Listed here are 7 films with (11-20) faces together with their work function, maximum atomic spin moment and surface energy, each calculated with PBEsol in VASP 6.6.1.

| crystal | crystal structure | film | work function (eV) | max. spin moment of an atom (μB) | surface energy (J/m²) |
|---|---|---|---|---|---|
| MgFeO2(11-20) | R-3m | 8.9 Å | 3.18 | 3.6 | 1.650 |
| Cr3Te2Se(11-20) | P-6m2 | 7.6 Å | 4.30 | 3.7 | 0.455 |
| CoCu(11-20) | R-3m | 8.6 Å | 4.56 | 1.8 | 2.324 |
| NiPd(11-20) | R-3m | 6.6 Å | 4.63 | 0.9 | 2.064 |
| Ni2Pd(11-20) | CdI2 type | 6.5 Å | 4.67 | 0.8 | 2.149 |
| FeMo2(11-20) | CdI2 type | 10.9 Å | 4.74 | 2.4 | 2.842 |
| CoCuPt(11-20) | P3m1 | 6.6 Å | 4.84 | 1.9 | 2.194 |

There is a general tendency for the surface energy to be higher in crystals whose work function is larger. Comparing Ni2Pd(11-20) with CoCu(11-20) gives a counterexample. The work function is larger for Ni2Pd(11-20) (4.67 eV against 4.56 eV), while the surface energy is lower (2.149 J/m² against 2.324 J/m²). Of the crystals in the table, FeMo2(11-20) has the highest surface energy (2.842 J/m²) and Cr3Te2Se(11-20) the lowest (0.455 J/m²).